**Survey of bulk modulus, elastic constant C13 and shear modulus in crystals of three elements**

The table lists the bulk modulus, elastic constant C13 and shear modulus of 6 crystals of three elements, calculated with PET-MAD-S 1.6 in UPET 0.3.1.

```
crystal            bulk modulus (GPa)  C13 (GPa)  shear modulus (GPa)
In7CCl12 (R-3)                  24.98      18.57                  9.1
BaInPt (P-6m2)                  52.36      29.46                 11.6
Mg5Te3Se2 (R-3m)                53.12      29.66                 35.7
Ta2NbRu3 (P4/mmm)              194.57     164.18                 48.5
ZnSiO3 (R-3)                   212.29      96.61                 80.5
Y2Al5N7 (R-3m)                 214.50      65.84                141.1
```

Where the elastic constant C13 is higher, the shear modulus is mostly higher too. Compare Ta2NbRu3 and Y2Al5N7. The elastic constant C13 is higher for Ta2NbRu3 (164.18 GPa) than for Y2Al5N7 (65.84 GPa), while the shear modulus is lower for Ta2NbRu3 (48.5 GPa) than for Y2Al5N7 (141.1 GPa). Of all entries, Ta2NbRu3 has the highest elastic constant C13, at 164.18 GPa. In7CCl12 has the lowest, at 18.57 GPa.